Calculated volume per atom and formation energy of crystals of space group Cmcm that contain cobalt

For 13 crystals of space group Cmcm that contain cobalt, volume per atom and formation energy were calculated with VASP 6.6.1 at the PBE level, and the results are collected below. Only the mean atomic mass does not come from the calculations, since it follows directly from the formula.

```
crystal      mean atomic mass (u)  volume per atom (Å³)  formation energy (eV/atom)
YGa4Co                      71.12                 17.20                      -0.498
Nd2CdCo4Ge4                 84.29                 17.55                      -0.488
Sm2Al9Co3                   51.45                 16.17                      -0.539
NdFe4Co2Ge6                 70.87                 14.24                      -0.256
SmCoSn2                    111.68                 22.27                      -0.459
PrCoPd                     102.09                 20.61                      -0.287
LaIn4Co                    109.52                 23.39                      -0.318
Nd2Al9Co3                   50.58                 16.43                      -0.520
Nd3Co2Si3                   79.36                 20.02                      -0.613
Ba4CoPd4Si5                 83.88                 23.43                      -0.527
NdGa4Co2                    77.29                 17.11                      -0.346
Tb2Ga9Co3                   80.15                 15.94                      -0.482
Sm2Zn4CoSn                  92.49                 20.00                      -0.348
```

Ranked by volume per atom, Ba4CoPd4Si5 stands at the top with 23.43 Å³ and NdFe4Co2Ge6 at the bottom with 14.24 Å³. Crystals with a larger volume per atom mostly have a higher mean atomic mass as well, though not in every case. Against this trend, YGa4Co has a larger volume per atom than Tb2Ga9Co3 (17.20 Å³ and 15.94 Å³), but its mean atomic mass of 71.12 u is lower than the 80.15 u of Tb2Ga9Co3. For the rest of the table the mean volume per atom is 19.88 Å³, whereas the 5 crystals that contain neodymium average 17.07 Å³. For Sm2Al9Co3 and Tb2Ga9Co3, the volume per atom is about the same (16.17 Å³, 15.94 Å³), while the mean atomic mass differs clearly (51.45 u, 80.15 u).

From calculations of this kind alone, it cannot be said whether every one of these crystals can be made. Some exist only on paper.